## Computed mean nearest-neighbour distance, surface energy and density of states near the Fermi level for a set of films that contain silicon

For 9 films that contain silicon, the table reports the mean nearest-neighbour distance, surface energy and density of states near the Fermi level. All entries come from PBEsol calculations that we run in Quantum ESPRESSO 7.5.

| crystal | crystal structure | film | mean nearest-neighbour distance (Å) | surface energy (J/m²) | DOS within 0.2 eV of the Fermi level (states/eV per atom) |
|---|---|---|---|---|---|
| NbSi2(0001) | P6_222 | 8.8 Å | 2.56 | 2.500 | 0.76 |
| W2MoSi6(100) | Fmmm | 6.8 Å | 2.54 | 2.512 | 0.69 |
| HgRu2Si(110) | P4/mmm | 6.2 Å | 2.53 | 1.737 | 1.08 |
| ZrPtSi2(100) | Pmn2_1 | 4.1 Å | 2.50 | 1.482 | 0.46 |
| TiSiGe(110) | F222 | 4.2 Å | 2.50 | 1.942 | 0.51 |
| PdSi(001) | P2_13 | 9.7 Å | 2.47 | 0.791 | 0.36 |
| TiSi(010) | Pnma | 7.3 Å | 2.44 | 2.189 | 0.67 |
| Cu3Si(100) | I4/mmm | 7.2 Å | 2.42 | 1.627 | 0.26 |
| NiPtSiGe(100) | Pmn2_1 | 7.0 Å | 2.33 | 1.659 | 0.47 |

The mean nearest-neighbour distance ranges from 2.33 Å for NiPtSiGe(100) to 2.56 Å for NbSi2(0001). The density of states near the Fermi level and the mean nearest-neighbour distance follow a common trend: where the density of states near the Fermi level is higher, the mean nearest-neighbour distance is usually larger too. Compared with ZrPtSi2(100), TiSi(010) has a higher density of states near the Fermi level (0.67 states/eV per atom against 0.46 states/eV per atom), yet a smaller mean nearest-neighbour distance (2.44 Å against 2.50 Å), contrary to the trend.